**Crystals of three elements: computed mean nearest-neighbour distance, minimum optical phonon frequency, maximum zone-centre phonon frequency without LO shift and minimum direct gap**

Below are 7 crystals of three elements with their mean nearest-neighbour distance, minimum optical phonon frequency, maximum zone-centre phonon frequency without LO shift and minimum direct gap. The values were calculated with revPBE, using VASP 6.6.1.

| crystal | mean nearest-neighbour distance (Å) | min. optical phonon at Γ (cm⁻¹) | max. phonon at Γ, no LO shift (cm⁻¹) | minimum direct gap (eV) |
|---|---|---|---|---|
| Li4BrCl3 (Cmmm) | 2.65 | 73.77 | 378 | 5.38 |
| LiNbO3 (cubic perovskite) | 2.15 | -253.16 | 519 | 2.47 |
| KNbO3 (cubic perovskite) | 2.19 | -271.43 | 454 | 2.16 |
| GaAl3N4 (Pm-3m) | 2.07 | 216.36 | 653 | 1.82 |
| AgNbO3 (cubic perovskite) | 2.17 | -233.45 | 453 | 1.61 |
| KZnP (P6_3/mmc) | 2.78 | 48.79 | 295 | 0.83 |
| Al2SbAs (P-4m2) | 2.57 | 81.00 | 344 | 0.72 |

- KZnP has the largest mean nearest-neighbour distance in the table (2.78 Å). The smallest mean nearest-neighbour distance belongs to GaAl3N4 (2.07 Å).
- There is a tendency for the maximum zone-centre phonon frequency without LO shift to be lower in crystals whose mean nearest-neighbour distance is larger.
- Not every pair follows the tendency. Li4BrCl3 has a larger mean nearest-neighbour distance than Al2SbAs (2.65 Å against 2.57 Å), yet its maximum zone-centre phonon frequency without LO shift of 378 cm⁻¹ is higher than the 344 cm⁻¹ of Al2SbAs.

The phonon table lists imaginary frequencies as negative values. Any such value shows that the structure is not stable in this form.